### The maximum atomic spin moment and density of crystals that contain chromium

Each of the 12 crystals that contain chromium in this table comes with its maximum atomic spin moment and density, as calculated with PBE in VASP.

```
crystal,max. spin moment of an atom (μB),density (g/cm³)
VCrS4 (I-4),2.2,2.52
V3CrO8 (Immm),2.5,4.63
VCrO4 (I4_1md),2.5,4.66
CrMoTe6 (Fm-3m),2.6,5.08
MgCr4CuSe8 (F-43m),2.9,5.19
MnCrTe2 (P4/mmm),4.1,6.37
MnCr4FeB4 (P4/m),1.6,6.83
TiCrMoN3 (P3m1),2.3,6.92
LaSmCrGa6 (F-43m),5.3,6.96
CrMoC2 (R-3m),1.8,7.43
SrCaCr2Bi4 (P4mm),3.7,7.53
Cr3Fe (Fm-3m),1.6,7.69
```

With 6.83 g/cm³ and 6.96 g/cm³, MnCr4FeB4 and LaSmCrGa6 are almost twins in density. Their maximum atomic spin moment is another matter: 1.6 μB for MnCr4FeB4, 5.3 μB for LaSmCrGa6. There is no clear trend linking density and maximum atomic spin moment among these crystals.